For 8 crystals of space group Imm2 that contain tantalum we calculated the lattice parameter b, density and volume per atom with AM05 in SIESTA 5.4.2, and the table collects the results. We didn't compute the mean atomic mass. It is set by the formula of each crystal.

```
crystal       b (Å)  mean atomic mass (u)  density (g/cm³)  volume per atom (Å³)
Hf4Ta3       4.6419                 179.5             15.1                 19.76
Ta2W2Si7Ge   4.5796                  83.2              9.9                 14.00
HfTaNbC3     4.4977                  81.4             11.9                 11.36
TaNbCS       3.1507                  79.5             10.0                 13.15
HfTaVC3      4.4277                  74.4             11.5                 10.72
Ta2Mo2Si7Ge  4.5762                  68.6              8.1                 13.98
Ta2V2Si7Ge   4.5267                  61.1              7.4                 13.67
TiTaVN3      4.2359                  53.6              9.4                  9.51
```

As a rough pattern, crystals with a larger volume per atom also tend to have a larger lattice parameter b, though not every pair follows it. Not every pair fits. For TaNbCS the volume per atom is 13.15 Å³ and for HfTaVC3 it is 10.72 Å³, so TaNbCS is ahead there. Its lattice parameter b, however, is smaller: 3.1507 Å for TaNbCS, 4.4277 Å for HfTaVC3. Averaged over the 3 crystals that contain carbon, the lattice parameter b is 4.0254 Å. Over the remaining crystals it is 4.5121 Å. The lattice parameter b is largest for Hf4Ta3 (4.6419 Å) and smallest for TaNbCS (3.1507 Å).

Keep in mind that a calculation of this kind cannot show whether each of these crystals can actually be made. Some of them exist only on paper.